**Computed electron affinity, minimum direct gap and surface energy of selected films with (100) faces that contain nitrogen**

This table lists the electron affinity, minimum direct gap and surface energy of 8 films with (100) faces that contain nitrogen, calculated with PBEsol in Quantum ESPRESSO 7.5.

| crystal | crystal structure | film | electron affinity (eV) | minimum direct gap (eV) | surface energy (J/m²) |
|---|---|---|---|---|---|
| Sc2AlN3(100) | Cmc2_1 | 16.0 Å | 1.825 | 0.927 | 1.58 |
| GaAl3N4(100) | Pmn2_1 | 6.3 Å | 3.365 | 2.536 | 2.25 |
| Sc2InN3(100) | C2/m | 20.4 Å | 3.394 | 0.903 | 1.07 |
| AlB2PN2(100) | Imm2 | 5.3 Å | 4.156 | 0.654 | 0.83 |
| In3AsN2(100) | Imm2 | 3.7 Å | 3.847 | 1.659 | 0.64 |
| KH2N(100) | P4_2/ncm | 12.4 Å | 1.483 | 2.066 | 0.11 |
| Li2CN2(100) | I4/mmm | 7.3 Å | 1.348 | 3.642 | 0.39 |
| GaIn2As2N(100) | Imm2 | 3.8 Å | 3.856 | 1.621 | 0.39 |

In general, a larger electron affinity is accompanied by a smaller minimum direct gap, with some exceptions. In3AsN2(100) and Sc2AlN3(100) run against the tendency: with an electron affinity of 3.847 eV against 1.825 eV, In3AsN2(100) has the larger electron affinity, whereas its minimum direct gap, 1.659 eV against 0.927 eV, is larger.